# Distance to the site's neighbours and change in volume per atom for antimony-doped crystals

This page gathers distance to the site's neighbours and change in volume per atom for 17 antimony-doped crystals. None of these numbers are measured. They come from PBE calculations run in VASP 6.6.1.

```
crystal     crystal structure                      defect  mean distance to neighbours (Å)  change in volume (%)
Pt4SiGe                  C2/m  Sb-doped, cell of 24 atoms                           2.6666                 3.359
GaAs              zinc blende  Sb-doped, cell of 32 atoms                           2.6292                 1.528
MgZnSeS                  Pmm2  Sb-doped, cell of 32 atoms                           2.8070                 2.294
Ba2CaIrO6               Fm-3m  Sb-doped, cell of 40 atoms                           2.0099                 0.903
GeSn2Te2S                P3m1  Sb-doped, cell of 24 atoms                           3.0341                 1.601
PdAs2                    Pa-3  Sb-doped, cell of 24 atoms                           2.6206                 1.661
SiPb                 wurtzite  Sb-doped, cell of 36 atoms                           2.6756                −0.174
Zn2SeS                  P-4m2  Sb-doped, cell of 32 atoms                           2.5991                 2.450
MgHgSe2                 P-4m2  Sb-doped, cell of 32 atoms                           2.7704                 1.430
PbTiO3                   I4/m  Sb-doped, cell of 40 atoms                           2.3147                −0.519
GaP               zinc blende  Sb-doped, cell of 32 atoms                           2.5921                 2.358
SiGe3                    P3m1  Sb-doped, cell of 36 atoms                           2.6787                 2.654
Zn5HgSe3S3               P3m1  Sb-doped, cell of 36 atoms                           2.6748                 1.794
Si7Sn                      R3  Sb-doped, cell of 32 atoms                           2.6463                 0.018
PtTeSe                   P3m1  Sb-doped, cell of 27 atoms                           2.8871                 3.123
B2TeS2                 I4_1md  Sb-doped, cell of 30 atoms                           2.3180                 3.398
MoN                  P6_3/mmc  Sb-doped, cell of 32 atoms                           2.4021                 2.836
```

In this table there is no clear relation between distance to the site's neighbours and change in volume per atom. The distance to the site's neighbours of Sb-doped PdAs2 (2.6206 Å) is very close to that of Sb-doped Si7Sn (2.6463 Å). Their change in volume per atom, 1.661 % and 0.018 %, is clearly different. The 3 crystals that contain tellurium have a mean change in volume per atom of 2.707 %. For the others the mean is 1.614 %. Sb-doped B2TeS2 comes out on top in change in volume per atom, at 3.398 %, while Sb-doped PbTiO3 sits at the bottom with −0.519 %.